### Calculated maximum gap near the Fermi level, change in volume per atom and distance to the site's neighbours for point defects in crystals that contain sulfur

Using SIESTA with LDA, the maximum gap near the Fermi level, change in volume per atom and distance to the site's neighbours of 18 point defects in crystals that contain sulfur were calculated, and they are listed in the following table.

| crystal | crystal structure | defect | max. gap near the Fermi level (eV) | change in volume (%) | mean distance to neighbours (Å) |
|---|---|---|---|---|---|
| Zn3CdSe2S2 | P3m1 | 8.33% In | 0.63 | 3.0 | 2.603 |
| W4Se5S3 | Pm | 25% Ta | 0.38 | 1.1 | 2.492 |
| Cd5Se2S3 | R3m | 11.1% Cl | 0.46 | 1.9 | 2.731 |
| W2SeS3 | Pmm2 | 12.5% Sb | 0.36 | 4.4 | 2.554 |
| CdZnS2 | P3m1 | 5.56% I | 1.47 | 3.7 | 2.830 |
| ZrHf3S8 | C2/m | 12.5% Br | 0.35 | 1.2 | 2.719 |
| BiSBr | Pnma | 25% Pb | 1.34 | -1.2 | 2.884 |
| WS2 | P6_3/mmc | 6.25% As | 0.56 | 0.2 | 2.521 |
| ZnS | P6_3mc | 6.25% Sb | 1.25 | 3.0 | 2.684 |
| CuBiSCl2 | Cmcm | 16.7% Zn | 0.53 | 1.6 | 2.332 |
| Pb5Se2S3 | R-3m | 20% Ag | 0.43 | -7.8 | 2.698 |
| Cd2SeS | P3m1 | Cu-doped, −2.4% biaxial strain in the (0001) plane, cell of 36 atoms | 0.64 | -1.1 | 2.352 |
| Zn4SeS3 | Pm | 8.33% Cl | 1.94 | 2.1 | 2.482 |
| MgPbSeS | R3m | 14.3% Cl | 0.77 | -0.5 | 2.915 |
| Zn3TeSeS | P3m1 | Sb-doped, cell of 24 atoms | 0.52 | 1.7 | 2.531 |
| NbCu3S4 | P-43m | 6.25% P | 1.47 | 0.2 | 2.314 |
| TaCu3S4 | P-43m | Cd-doped, cell of 32 atoms | 1.72 | 2.3 | 2.542 |
| Ag3SbS3 | R3c | N-doped, cell of 28 atoms | 0.25 | -3.1 | 2.106 |

No clear connection between the change in volume per atom and the maximum gap near the Fermi level can be seen in this table. The 5 crystals that contain zinc have a mean change in volume per atom of 2.7 %, while the others have one of -0.1 %.